## Computed maximum gap near the Fermi level, defect formation energy and maximum atomic spin moment of selected hydrogen interstitials

Listed here are 9 hydrogen interstitials with their maximum gap near the Fermi level, defect formation energy and maximum atomic spin moment. The values were calculated with r2SCAN, using VASP.

```
crystal	crystal structure	defect	max. gap near the Fermi level (eV)	defect formation energy (eV)	max. spin moment of an atom (μB)
ZnPt3O6	Cmmm	H interstitial, cell of 31 atoms	1.1	0.5	0.113
ScAlO3	R3c	H interstitial, cell of 71 atoms	5.3	3.6	0.124
Mg2ZnO3	P-3m1	H interstitial, cell of 25 atoms	2.7	3.6	0.180
ThRbCuS3	Cmcm	H interstitial, cell of 37 atoms	1.3	1.9	0.221
ThCl4	I4_1/amd	H interstitial, cell of 31 atoms	4.2	2.8	0.258
Al2O3	R-3c	H interstitial, cell of 41 atoms	3.1	3.7	0.372
ScF3	ReO3 type	H interstitial, cell of 33 atoms	4.9	2.3	0.382
MnS	R-3m	H interstitial, cell of 29 atoms	1.4	2.0	4.351
ZrMnF6	Fm-3m	H interstitial, cell of 33 atoms	3.0	2.2	4.633
```

In this table the largest maximum gap near the Fermi level belongs to the H interstitial in ScAlO3 (5.3 eV) and the smallest to the H interstitial in ZnPt3O6 (1.1 eV). As a rule, though not without exceptions, the crystals whose maximum gap near the Fermi level is larger also have the higher defect formation energy. The tendency does not hold for the H interstitial in ScF3 and the H interstitial in Mg2ZnO3. With a maximum gap near the Fermi level of 4.9 eV, the H interstitial in ScF3 exceeds the H interstitial in Mg2ZnO3 (2.7 eV), while its defect formation energy of 2.3 eV is lower than the 3.6 eV of the H interstitial in Mg2ZnO3. All defects are taken as neutral, with energies referred to exchange of atoms with the pure elements.